# Table: outward shift of the neighbours, defect formation energy and maximum shift of a host atom, tin vacancies

Calculated outward shift of the neighbours, defect formation energy and maximum shift of a host atom for 6 tin vacancies (SevenNet-l3i5+D3(BJ), SevenNet 0.13.0).

| crystal | crystal structure | defect | mean outward shift of neighbours (Å) | defect formation energy (eV) | max. shift of a host atom (Å) |
|---|---|---|---|---|---|
| SnSeS | P3m1 | Sn vacancy (next to 6 Se), cell of 23 atoms | -0.2 | 2.7 | 1.60 |
| ZrSnSe4 | P-3m1 | Sn vacancy, cell of 23 atoms | 0.0 | 2.7 | 1.05 |
| SnS2 | CdI2 type | Sn vacancy, +1.6% biaxial strain in the (0001) plane, cell of 26 atoms | -0.3 | 3.6 | 0.82 |
| CdSnO3 | C2/m | Sn vacancy, cell of 29 atoms | 0.2 | 10.0 | 0.48 |
| Si3SnC4 | P3m1 | Sn vacancy, cell of 31 atoms | 0.0 | 3.8 | 0.31 |
| Si3Sn3N8 | C2 | Sn vacancy (site 2 of 2), cell of 27 atoms | -0.1 | 7.5 | 0.28 |

Most crystals with a higher defect formation energy have a smaller maximum shift of a host atom, but the trend is not strict. The Sn vacancy in CdSnO3 goes against this: its defect formation energy is higher than that of the Sn vacancy in Si3SnC4 (10.0 eV against 3.8 eV), yet its maximum shift of a host atom of 0.48 Å is larger than the 0.31 Å of the Sn vacancy in Si3SnC4. The Sn vacancy in SnSeS has the largest maximum shift of a host atom, at 1.60 Å. The Sn vacancy in Si3Sn3N8 has the smallest, at 0.28 Å.

Each defect is neutral, and its energy assumes atoms are exchanged with the pure elements.